## The volume per atom and band gap of crystals of space group P1

We calculated the volume per atom and band gap of 9 crystals of space group P1 with PBE, using GPAW, and collect the results here. With PBE, expect volumes slightly above the measured values and therefore densities slightly below them.

\begin{tabular}{lrr}
\hline
crystal & volume per atom (Å³) & band gap (eV) \\
\hline
CsSrI3 & 54.95 & 3.66 \\
CsSrBr3 & 43.77 & 4.18 \\
CsSrCl3 & 37.30 & 5.00 \\
GeSnTeSe & 29.25 & 0.22 \\
Si10GeSn8C & 24.68 & 0.00 \\
Al7SbAs3P3 & 23.18 & 1.38 \\
AlGa2As2P & 22.91 & 0.98 \\
CoCuAs2P2 & 16.21 & 0.00 \\
ZnCuPd2Ir4B4 & 12.39 & 0.00 \\
\hline
\end{tabular}

There is a tendency for the band gap and the volume per atom to rise together, so a larger band gap usually comes with a larger volume per atom. The trend does not hold for CsSrCl3 and CsSrI3. With 5.00 eV against 3.66 eV, CsSrCl3 has the larger band gap, and still its volume per atom, at 37.30 Å³, is smaller than that of CsSrI3, at 54.95 Å³. The volume per atom is largest for CsSrI3, with 54.95 Å³, and smallest for ZnCuPd2Ir4B4, with 12.39 Å³. Averaged over the 3 crystals that contain strontium, the volume per atom is 45.34 Å³. For the rest of the table it is 21.44 Å³.